### Band gaps in crystals of space group I-4 that contain oxygen

Below you find the band gaps of 13 crystals of space group I-4 that contain oxygen. None of these values were measured. They were calculated with LAK in VASP 6.6.1. All structures had been relaxed in advance. That relaxation used PBE, a different method. The mean atomic mass is not a calculated result. It follows directly from the chemical formula.

| crystal | band gap (eV) | mean atomic mass (u) |
|---|---|---|
| NaLiB2O4 | 7.70 | 14.4 |
| SrCaScVO6 | 1.91 | 32.0 |
| Zr2SiGeO8 | 4.71 | 34.3 |
| TaNbAl2O8 | 3.57 | 38.0 |
| ZrHfSiGeO8 | 4.94 | 41.5 |
| LaTaSi2O8 | 3.64 | 42.0 |
| LuTaSi2O8 | 3.99 | 45.0 |
| ZrHfGe2O8 | 4.75 | 45.2 |
| Hf2SiGeO8 | 5.30 | 48.8 |
| VBi2AsO8 | 2.89 | 56.0 |
| LaScTa2O8 | 4.40 | 56.1 |
| LuScTa2O8 | 4.49 | 59.2 |
| VBi2SbO8 | 2.83 | 59.9 |

The band gap does not rise or fall in any clear way with the mean atomic mass. For these crystals, the two seem unrelated. The band gap is largest for NaLiB2O4. Its value is 7.70 eV. The band gap is smallest for SrCaScVO6. Its value is 1.91 eV.